**The maximum gap near the Fermi level and maximum atomic spin moment of point defects in crystals that contain sulfur**

For 8 point defects in crystals that contain sulfur, the maximum gap near the Fermi level and maximum atomic spin moment come from calculations with PBEsol in GPAW. The table collects them.

<table>
<tr><th>crystal</th><th>crystal structure</th><th>defect</th><th>max. gap near the Fermi level (eV)</th><th>max. spin moment of an atom (μB)</th></tr>
<tr><td>Al2SeS</td><td>–</td><td>7.14% Cd, sheet</td><td>1.4</td><td>0.1</td></tr>
<tr><td>MoS2</td><td>–</td><td>12.5% Sb, sheet</td><td>1.3</td><td>0.1</td></tr>
<tr><td>LiGaS2</td><td>Pna2_1</td><td>Li-on-S antisite (site 1 of 2), cell of 32 atoms</td><td>1.5</td><td>0.1</td></tr>
<tr><td>Hf2SN2</td><td>Immm</td><td>N interstitial, cell of 26 atoms</td><td>1.5</td><td>0.2</td></tr>
<tr><td>InS</td><td>–</td><td>5.56% P, sheet</td><td>1.3</td><td>0.2</td></tr>
<tr><td>CdS</td><td>wurtzite</td><td>Sb-doped, cell of 36 atoms</td><td>0.5</td><td>0.2</td></tr>
<tr><td>LiPt2S3</td><td>R-3m</td><td>25% Co</td><td>0.2</td><td>0.9</td></tr>
<tr><td>K2MnS2</td><td>Ibam</td><td>25% Br</td><td>0.3</td><td>3.7</td></tr>
</table>

Crystals with a larger maximum gap near the Fermi level mostly have a smaller maximum atomic spin moment. The N interstitial in Hf2SN2 and MoS2 with 12.5% Sb go against this. The N interstitial in Hf2SN2 has a larger maximum gap near the Fermi level (1.5 eV against 1.3 eV), yet its maximum atomic spin moment is larger (0.2 μB against 0.1 μB).